## Calculated minimum direct gap and mean nearest-neighbour distance of crystals of space group Pa-3

For 7 crystals of space group Pa-3, the minimum direct gap and mean nearest-neighbour distance given here were calculated with r2SCAN, using the unnamed plane-wave code.

| crystal | minimum direct gap (eV) | mean nearest-neighbour distance (Å) |
|---|---|---|
| GeN2 | 3.4 | 1.6387 |
| PtN2 | 1.9 | 1.6393 |
| GeO2 | 1.9 | 1.9181 |
| AlAs | 0.8 | 2.4089 |
| RuSe2 | 0.8 | 2.4790 |
| ZrS2 | 0.8 | 2.5920 |
| RuTe2 | 0.5 | 2.6676 |

RuTe2 shows the largest mean nearest-neighbour distance in the table (2.6676 Å), while the smallest belongs to GeN2 (1.6387 Å). Taken as a whole, the table shows a tendency for the minimum direct gap to be smaller in crystals whose mean nearest-neighbour distance is larger. GeN2 and PtN2 have nearly the same mean nearest-neighbour distance, 1.6387 Å and 1.6393 Å, but clearly different minimum direct gaps, 3.4 eV and 1.9 eV.